The table lists the work function, surface energy and mean nearest-neighbour distance of 16 films that contain indium, calculated with PBEsol in GPAW.

```
crystal          crystal structure    film  work function (eV)  surface energy (J/m²)  mean nearest-neighbour distance (Å)
InMo3Te3(0001)              P6_3/m  11.4 Å                4.56                  0.923                               2.7693
InAs(001)                rock salt  11.3 Å                4.54                  0.397                               2.7684
Ga3InC3(11-20)               P-6m2   6.9 Å                4.52                  1.488                               2.0009
NbInSi2(11-20)                 R3m   3.4 Å                4.45                  1.059                               2.5611
InAu(110)                   P4/mmm   7.8 Å                4.45                  0.471                               2.9218
GaInTe2(11-20)                R-3m   6.4 Å                4.41                  0.418                               2.8092
In2Au(110)            antifluorite  11.5 Å                4.40                  0.739                               2.8121
GaIn4Te5(100)                 C2/m  18.6 Å                4.36                  0.406                               2.9539
Ga4In(100)                  P4/nbm   5.7 Å                4.31                  0.698                               2.6709
InCuAgSn(11-20)               P3m1   4.3 Å                4.31                  0.816                               2.6007
ScIn3(111)              Cu3Au type   7.7 Å                4.09                  0.797                               3.0795
KGa2In2(100)                I4/mmm   6.9 Å                3.62                  0.584                               2.8565
SrIn3(0001)               P6_3/mmc   5.0 Å                3.48                  0.602                               3.2244
LaIn3(111)              Cu3Au type   5.4 Å                3.47                  0.837                               3.0353
NaInPtPb(110)                F-43m   7.3 Å                3.17                  0.341                               2.9084
Na3In(100)                  I4/mmm   9.7 Å                2.80                  0.326                               3.2443
```

The largest work function in the table belongs to InMo3Te3(0001) (4.56 eV), the smallest to Na3In(100) (2.80 eV). As a tendency, work function and mean nearest-neighbour distance move in opposite directions across these crystals.

Against this tendency, InAu(110) combines a larger work function than Ga4In(100) (4.45 eV against 4.31 eV) with a mean nearest-neighbour distance that is larger (2.9218 Å against 2.6709 Å). InMo3Te3(0001) and Ga3InC3(11-20) have nearly the same work function, 4.56 eV and 4.52 eV, but clearly different mean nearest-neighbour distance: 2.7693 Å against 2.0009 Å.